This table gives elastic constant C13 and density for 6 crystals that contain zirconium. They were computed in VASP at the PBEsol level.

| crystal | C13 (GPa) | density (g/cm³) |
|---|---|---|
| ZrHfS4 (I-4m2) | 23.2 | 4.84 |
| ZrSiC2 (P6_3mc) | 124.5 | 4.51 |
| ZrCdO3 (R3c) | 127.4 | 6.48 |
| ZrHfTiSiO8 (I-4) | 138.7 | 6.47 |
| ZrHfSiGeO8 (I-4m2) | 146.9 | 6.10 |
| ZrTaC2 (R-3m) | 173.0 | 10.45 |

ZrTaC2 has the highest density, 10.45 g/cm³, while ZrSiC2 has the lowest, 4.51 g/cm³. Where the density is higher, the elastic constant C13 is mostly higher too. ZrCdO3 departs from this pattern relative to ZrHfSiGeO8. Its density is higher, 6.48 g/cm³ against 6.10 g/cm³, while its elastic constant C13 is lower, 127.4 GPa against 146.9 GPa.